The table below lists the elastic constant C33 and transverse speed of sound of 15 crystals of space group I4_1md, all calculated with PET-OMat-S in UPET 0.3.1.

```json
[
  {"crystal": "NbN", "C33 (GPa)": 585, "transverse speed of sound (km/s)": 5.0},
  {"crystal": "VGeO4", "C33 (GPa)": 424, "transverse speed of sound (km/s)": 4.8},
  {"crystal": "NbP", "C33 (GPa)": 250, "transverse speed of sound (km/s)": 4.1},
  {"crystal": "TiNbO4", "C33 (GPa)": 344, "transverse speed of sound (km/s)": 4.0},
  {"crystal": "HfNbCN", "C33 (GPa)": 473, "transverse speed of sound (km/s)": 3.8},
  {"crystal": "HfVO4", "C33 (GPa)": 366, "transverse speed of sound (km/s)": 3.7},
  {"crystal": "ScTaO4", "C33 (GPa)": 402, "transverse speed of sound (km/s)": 3.7},
  {"crystal": "TaNbO4", "C33 (GPa)": 331, "transverse speed of sound (km/s)": 3.7},
  {"crystal": "MoSnO4", "C33 (GPa)": 387, "transverse speed of sound (km/s)": 3.4},
  {"crystal": "TiMoN", "C33 (GPa)": 235, "transverse speed of sound (km/s)": 3.3},
  {"crystal": "TaP", "C33 (GPa)": 299, "transverse speed of sound (km/s)": 3.3},
  {"crystal": "WP", "C33 (GPa)": 324, "transverse speed of sound (km/s)": 3.0},
  {"crystal": "TaAs", "C33 (GPa)": 242, "transverse speed of sound (km/s)": 2.8},
  {"crystal": "TiWN", "C33 (GPa)": 285, "transverse speed of sound (km/s)": 2.7},
  {"crystal": "Al2TeS2", "C33 (GPa)": 45, "transverse speed of sound (km/s)": 2.4}
]
```

On the whole, the transverse speed of sound is higher where the elastic constant C33 is higher. This is a tendency, not a strict law. One departure from the rule is found in MoSnO4, whose elastic constant C33 of 387 GPa is higher than the 250 GPa of NbP, while its transverse speed of sound of 3.4 km/s is lower than the 4.1 km/s of NbP. Another departure concerns ScTaO4 and TiNbO4. Although ScTaO4 has the higher elastic constant C33 of the two, 402 GPa as opposed to 344 GPa, it shows the lower transverse speed of sound: 3.7 km/s against 4.0 km/s for TiNbO4. The highest transverse speed of sound in the table belongs to NbN (5.0 km/s), the lowest to Al2TeS2 (2.4 km/s). The 5 crystals that contain niobium have a mean transverse speed of sound of 4.1 km/s, the others one of 3.3 km/s.